## Minimum direct gaps of crystals of three elements

This table holds calculated minimum direct gaps for 10 crystals of three elements. The method is revTPSS, and the program is VASP 6.6.1. Structure relaxation was done separately, with r2SCAN+D3(BJ). The mean atomic mass is read off the formula. It is not an output of the calculations.

```
crystal           mean atomic mass (u)  minimum direct gap (eV)
Zr2Se3S (Cm)                      75.2                    0.500
ZrSn3Se8 (P-3m1)                  89.9                    0.290
Ga4Se3S (Cm)                      68.5                    1.322
GaB5N6 (P-62m)                    17.3                    4.014
AuBiF4 (Cmmm)                     80.3                    0.494
AlB5N6 (P-62m)                    13.8                    4.002
FeC5O5 (C2/c)                     17.8                    3.761
In2TeSe (C2/m)                   109.1                    0.766
Mg2H2O3 (P-3m1)                   14.1                    4.388
MoSeS (P-3m1)                     69.0                    0.762
```

Crystals with a higher mean atomic mass mostly have a smaller minimum direct gap. In2TeSe and Zr2Se3S go against this. In2TeSe has the higher mean atomic mass, 109.1 u to 75.2 u, while its minimum direct gap of 0.766 eV is larger than the 0.500 eV of Zr2Se3S.